Set: 9 crystals that contain cadmium. Quantities: formation energy and density. Source: rVV10 calculations in the unnamed plane-wave code.

| crystal | structure | formation energy (eV/atom) | density (g/cm³) |
|---|---|---|---|
| CdSnO2 | Cmc2_1 | −1.25 | 6.89 |
| Cd5Ge3O8 | Cm | −1.03 | 5.44 |
| CdS | P3_221 | −0.65 | 5.33 |
| CdSn5S6 | Cmm2 | −0.46 | 4.74 |
| CdPbS2 | P-6m2 | −0.41 | 5.00 |
| Cd6Sn2Te3Se5 | Pm | −0.40 | 6.49 |
| CdSnTe2 | P-6m2 | −0.13 | 4.90 |
| CdCN2 | R-3m | −0.01 | 4.65 |
| CdSiP2 | P3m1 | 0.01 | 3.74 |

The formation energy spans from −1.25 eV/atom for CdSnO2 to 0.01 eV/atom for CdSiP2. A higher density usually goes with a lower formation energy in this table. Cd6Sn2Te3Se5 goes against this. Its density is higher than that of CdS (6.49 g/cm³ against 5.33 g/cm³). Yet its formation energy is higher (−0.40 eV/atom against −0.65 eV/atom).